Calculated longitudinal speed of sound, isotopically pure lattice thermal conductivity at 300 K, Poisson's ratio and shear modulus of crystals of four elements

Longitudinal speed of sound, isotopically pure lattice thermal conductivity at 300 K, Poisson's ratio and shear modulus, calculated with PET-MAD-S 1.6+D3(BJ) in UPET, for 7 crystals of four elements. Values are below.

| crystal | structure | longitudinal speed of sound (km/s) | lattice thermal conductivity at 300 K, single isotopes (W/(m K)) | Poisson's ratio | shear modulus (GPa) |
|---|---|---|---|---|---|
| Zn2CdHgS4 | R3m | 4.173 | 1.25 | 0.3631 | 20 |
| CaAlBiO | P6_3mc | 4.275 | 4.34 | 0.2528 | 33 |
| Li2Zn2AsP | P-4m2 | 5.581 | 7.30 | 0.1771 | 53 |
| CaAlSbO | P6_3mc | 5.252 | 4.76 | 0.2516 | 37 |
| SiSn2PbO8 | Cmmm | 6.812 | 15.05 | 0.2914 | 101 |
| CaAlAsO | P6_3mc | 6.234 | 9.86 | 0.2399 | 48 |
| CaAlPO | P6_3mc | 7.442 | 12.80 | 0.2530 | 50 |

Trend: higher isotopically pure lattice thermal conductivity at 300 K, higher longitudinal speed of sound. It holds for most rows, not all. One case that does not fit: SiSn2PbO8 against CaAlPO. The isotopically pure lattice thermal conductivity at 300 K of SiSn2PbO8 is higher (15.05 W/(m K) against 12.80 W/(m K)). Its longitudinal speed of sound is lower (6.812 km/s against 7.442 km/s). Largest value of isotopically pure lattice thermal conductivity at 300 K is for SiSn2PbO8 (15.05 W/(m K)). Smallest is for Zn2CdHgS4 (1.25 W/(m K)).